# Lattice parameter b and shear modulus of crystals of space group Fmmm that contain sulfur: calculated values

For 6 crystals of space group Fmmm that contain sulfur, the lattice parameter b and shear modulus were calculated with PBEsol, using VASP, and are listed below.

| crystal | b (Å) | shear modulus (GPa) |
|---|---|---|
| Cs2Pd3S4 | 10.616 | 9.79 |
| Pt2TeS | 7.380 | 17.42 |
| Cs2Pd2PtS4 | 10.831 | 9.83 |
| PdPt3S4 | 6.954 | 30.30 |
| Cs2Pt3S4 | 10.906 | 9.72 |
| Pd3PtS4 | 6.953 | 23.18 |

The shear modulus ranges from 9.72 GPa for Cs2Pt3S4 to 30.30 GPa for PdPt3S4. The shear modulus and the lattice parameter b tend to move in opposite directions: where the shear modulus is higher, the lattice parameter b is mostly smaller. Cs2Pd2PtS4 and Cs2Pd3S4 depart from this tendency. The shear modulus of Cs2Pd2PtS4 is higher (9.83 GPa against 9.79 GPa), but its lattice parameter b is larger (10.831 Å against 10.616 Å). The mean shear modulus is 9.78 GPa among the 3 crystals that contain caesium and 23.63 GPa among the others.